## Calculated gap between filled and empty levels and defect formation energy: point defects in crystals that contain tellurium

Calculations with PBE in GPAW gave gap between filled and empty levels and defect formation energy for 13 point defects in crystals that contain tellurium. The table collects the results.

| crystal | crystal structure | defect | gap between filled and empty levels (eV) | defect formation energy (eV) |
|---|---|---|---|---|
| Mg4TeSeS2 | P3m1 | Te-on-Se antisite, cell of 32 atoms | 1.409 | 1.006 |
| Zn4TeSe3 | P-43m | Zn-on-Se antisite, cell of 32 atoms | 0.977 | 3.190 |
| Pb2TeSe | R-3m | Te-on-Se antisite, cell of 32 atoms | 0.538 | 0.364 |
| BiSbTe3 | – | Te vacancy (next to 4 Bi and 2 Sb), sheet, cell of 19 atoms | 0.099 | 1.704 |
| Cd4Te2SeS | R3m | S-on-Se antisite, cell of 32 atoms | 0.067 | 0.045 |
| ZrTe5 | – | Zr vacancy, sheet, cell of 35 atoms | 0.000 | 4.674 |
| Pb4TeSeS2 | R3m | Pb vacancy (next to 6 S), cell of 31 atoms | 0.000 | 2.153 |
| SnPbTeSe | R3m | Pb vacancy, cell of 27 atoms | 0.000 | 1.423 |
| Zn2TeSe | P3m1 | Zn vacancy (site 5 of 6), cell of 35 atoms | 0.000 | 2.126 |
| InBi2SbTe3Se3 | – | In-on-Te antisite (next to 2 Bi, 2 In and 2 Sb), sheet, cell of 20 atoms | 0.000 | 1.502 |
| Zn3Te2Se | Cmc2_1 | Zn vacancy (site 1 of 3), cell of 23 atoms | 0.000 | 2.336 |
| GaCuTe2 | I-42d | Li interstitial, cell of 33 atoms | 0.000 | −0.210 |
| GaAuGeTe4 | I-4 | Te-on-Au antisite, cell of 35 atoms | 0.000 | 1.760 |

Across this table, knowing the defect formation energy of a crystal says little about its gap between filled and empty levels. The defect formation energy ranges from −0.210 eV for the Li interstitial in GaCuTe2 to 4.674 eV for the Zr vacancy in ZrTe5.